This table covers 10 crystals of space group P3m1. Their elastic constant C13 and Young's modulus were obtained from calculations with PET-OMAD-S in UPET 0.3.1.

| crystal | C13 (GPa) | Young's modulus (GPa) |
|---|---|---|
| TaV2RuCN3 | 187.5 | 456 |
| Hf2TiC2N | 136.7 | 418 |
| ScAlGa4N6 | 98.0 | 206 |
| AlB2SbP2 | 55.5 | 155 |
| Ge11Pb | 29.6 | 80 |
| Si2Ge4SnPb | 30.6 | 76 |
| AlGa2Sb3 | 24.6 | 69 |
| In8Sb4As3P | 27.3 | 53 |
| MgHg2SeS2 | 38.9 | 38 |
| Hg2SeS | 39.5 | 38 |

Of the entries, 3 contain nitrogen. Their Young's modulus averages 360 GPa, against 73 GPa for the others. Where the elastic constant C13 is higher, the Young's modulus is usually higher too. One departure from the trend concerns Hg2SeS and Ge11Pb. The elastic constant C13 is 39.5 GPa for Hg2SeS and 29.6 GPa for Ge11Pb, while the Young's modulus is 38 GPa and 80 GPa respectively, so the Young's modulus of Hg2SeS is lower.